### Point defects in crystals that contain sulfur: maximum shift of a host atom and outward shift of the neighbours

Here we look at 7 point defects in crystals that contain sulfur. For each one, the table gives the maximum shift of a host atom and outward shift of the neighbours, calculated with PET-OMAD-S+D3(BJ) using UPET.

```json
[
  {"crystal": "W2SeS3", "crystal structure": "P3m1", "defect": "Se-on-W antisite (next to 6 S), cell of 24 atoms", "max. shift of a host atom (Å)": 0.12, "mean outward shift of neighbours (Å)": 0.071},
  {"crystal": "WS2", "crystal structure": "P6_3/mmc", "defect": "W vacancy, cell of 23 atoms", "max. shift of a host atom (Å)": 0.07, "mean outward shift of neighbours (Å)": -0.038},
  {"crystal": "WMoS4", "crystal structure": "P-3m1", "defect": "W vacancy, cell of 47 atoms", "max. shift of a host atom (Å)": 0.07, "mean outward shift of neighbours (Å)": -0.044},
  {"crystal": "W2Mo2Se5S3", "crystal structure": "Pm", "defect": "Se vacancy (site 2 of 5), cell of 23 atoms", "max. shift of a host atom (Å)": 0.05, "mean outward shift of neighbours (Å)": -0.026},
  {"crystal": "GeSnSeS3", "crystal structure": "C2/m", "defect": "S-on-Ge antisite, cell of 24 atoms", "max. shift of a host atom (Å)": 0.04, "mean outward shift of neighbours (Å)": 0.003},
  {"crystal": "Hf2Se3S", "crystal structure": "P3m1", "defect": "Se-on-S antisite, −2% biaxial strain in the (0001) plane, cell of 24 atoms", "max. shift of a host atom (Å)": 0.03, "mean outward shift of neighbours (Å)": 0.032},
  {"crystal": "W2Se3S", "crystal structure": "P3m1", "defect": "S-on-Se antisite (site 3 of 3), cell of 24 atoms", "max. shift of a host atom (Å)": 0.02, "mean outward shift of neighbours (Å)": -0.021}
]
```

The maximum shift of a host atom spans a range from 0.02 Å for the S-on-Se antisite in W2Se3S up to 0.12 Å for the Se-on-W antisite in W2SeS3. These are the smallest and largest values in the table. Sorting the crystals by maximum shift of a host atom does not bring any order into the outward shift of the neighbours. In this table, the two properties are not clearly related.